Silicon vacancies and their calculated defect formation energy and outward shift of the neighbours

The table lists the defect formation energy and outward shift of the neighbours of 9 silicon vacancies, as calculated with PET-OMAD-S in UPET 0.3.1.

```
crystal,crystal structure,defect,defect formation energy (eV),mean outward shift of neighbours (Å)
MoSiC2,P3m1,"Si vacancy (site 2 of 2), cell of 31 atoms",6.38,0.262
Hf5Si2C3,R-3m,"Si vacancy, cell of 29 atoms",2.26,-0.001
WMoSi3Ge,P2_1/m,"Si vacancy (next to 2 Ge, 2 Mo, 3 Si and 3 W), cell of 23 atoms",2.14,-0.017
TaWSi4,Cmmm,"Si vacancy (next to 5 Si, 3 Ta and 2 W), cell of 35 atoms",2.68,-0.002
W2MoSi4Ge2,Cm,"Si vacancy (next to 2 Ge, 3 Si and 5 W), cell of 26 atoms",2.26,-0.026
Nb5Si3,P6_3/mcm,"Si vacancy, cell of 31 atoms",2.22,-0.007
Si2Ge5Sn,P3m1,"Si vacancy (next to 1 Ge and 3 Sn), cell of 31 atoms",1.03,-0.395
SiC,R3m,"Si vacancy (site 1 of 5), cell of 39 atoms",6.97,0.203
Mo3Si,Pm-3n,"Si vacancy, cell of 31 atoms",4.26,-0.016
```

The table shows a tendency for the defect formation energy to be higher in crystals whose outward shift of the neighbours is larger. One exception concerns the Si vacancy in Hf5Si2C3 and the Si vacancy in Mo3Si. The outward shift of the neighbours is larger for the Si vacancy in Hf5Si2C3 (−0.001 Å) than for the Si vacancy in Mo3Si (−0.016 Å), while the defect formation energy of the Si vacancy in Hf5Si2C3, at 2.26 eV, is lower than that of the Si vacancy in Mo3Si, at 4.26 eV.

Among the crystals listed, 3 contain carbon. Their mean defect formation energy is 5.20 eV, compared with 2.43 eV for the rest. Among these crystals, the defect formation energy of the Si vacancy in SiC is the highest, at 6.97 eV. That of the Si vacancy in Si2Ge5Sn is the lowest, at 1.03 eV. The defect energies are for neutral defects, with atoms exchanged with the pure elements.